For 8 point defects in crystals that contain sulfur, the maximum gap near the Fermi level and change in volume per atom were calculated with optPBE-vdW using VASP, and the results are collected in the table below.

| crystal | crystal structure | defect | max. gap near the Fermi level (eV) | change in volume (%) |
|---|---|---|---|---|
| Hf2PtS6 | P-3m1 | I-doped, cell of 36 atoms | 0.73 | 2.06 |
| Mo4Se7S | R3m | I-doped, cell of 24 atoms | 0.66 | 2.29 |
| MgCu2SiS4 | Pmn2_1 | Sb-doped, cell of 32 atoms | 1.28 | 3.60 |
| CuBS2 | I-42d | Ag-doped, cell of 40 atoms | 1.88 | 1.43 |
| In2S3 | R-3c | 6.25% Y | 0.39 | 0.69 |
| GeS2 | P4_2/nmc | Se-doped, cell of 24 atoms | 0.62 | 1.10 |
| CuIrGeS4 | Imma | Al-doped, cell of 28 atoms | 0.61 | -0.33 |
| SiS2 | CdI2 type | Nb-doped, cell of 27 atoms | 0.84 | 2.42 |

Crystals with a larger maximum gap near the Fermi level tend to have a larger change in volume per atom as well, although the trend is not perfect. The trend does not hold everywhere. Compare Ag-doped CuBS2 and I-doped Mo4Se7S, with a maximum gap near the Fermi level of 1.88 eV and 0.66 eV respectively. Although Ag-doped CuBS2 has the larger maximum gap near the Fermi level, its change in volume per atom of 1.43 % is smaller than the 2.29 % found for I-doped Mo4Se7S. At the top of the range for maximum gap near the Fermi level is Ag-doped CuBS2, with 1.88 eV. At the bottom is In2S3 with 6.25% Y, with 0.39 eV.